### Calculated density of states near the Fermi level and work function of films that contain titanium

Calculations with revPBE, run in GPAW, provide the density of states near the Fermi level and work function of the 10 films that contain titanium listed below. The underlying structures are those obtained from an earlier relaxation with PBE.

```
crystal       crystal structure    film  DOS within 0.2 eV of the Fermi level (states/eV per atom)  work function (eV)
TiNiSi(001)              P4/nmm  18.6 Å                                                        0.5               3.334
TiN(001)              rock salt   4.2 Å                                                        0.6               2.439
TiSi(010)                  Cmmm   6.3 Å                                                        0.7               3.427
TiAlAs(010)                Fdd2   4.4 Å                                                        0.7               3.838
HfTiSi2(010)             P2_1/m   3.7 Å                                                        0.7               4.052
TiSi2(001)                 Fddd   8.6 Å                                                        0.8               3.550
Ti2O3(0001)                R-3c   4.7 Å                                                        0.7               3.237
TiNiSi2(100)             Pmn2_1   9.5 Å                                                        0.5               4.190
TiRu(110)             CsCl type  13.1 Å                                                        0.6               4.262
TiGe2(001)                 Fddd   8.8 Å                                                        0.9               3.750
```

The work function ranges from 2.439 eV for TiN(001) to 4.262 eV for TiRu(110). The density of states near the Fermi level and the work function show no evident connection across these crystals.